**Crystals of space group P-3m1 and their product of resistivity and mean free path and degree of spin polarisation near the Fermi level**

Below, 6 crystals of space group P-3m1 are compared by their product of resistivity and mean free path and degree of spin polarisation near the Fermi level. Every entry is a calculated result, obtained with PBEsol in VASP 6.6.1.

\begin{tabular}{lrr}
\hline
crystal & resistivity × mean free path (×10⁻¹⁶ Ω m²) & degree of spin polarisation (\%) \\
\hline
Ti3Ni2 & 10.41 & 10 \\
NiCu & 6.49 & 62 \\
CoRu2 & 5.73 & 7 \\
NiPd & 5.72 & 74 \\
NiPt & 5.31 & 72 \\
Ni2Pd & 4.74 & 77 \\
\hline
\end{tabular}

Where the degree of spin polarisation near the Fermi level is higher, the product of resistivity and mean free path is mostly smaller. The tendency does not hold for Ti3Ni2 and CoRu2. Of the two, Ti3Ni2 has the higher degree of spin polarisation near the Fermi level, at 10 % compared with 7 %. Its product of resistivity and mean free path, however, is larger: 10.41 ×10⁻¹⁶ Ω m² compared with 5.73 ×10⁻¹⁶ Ω m².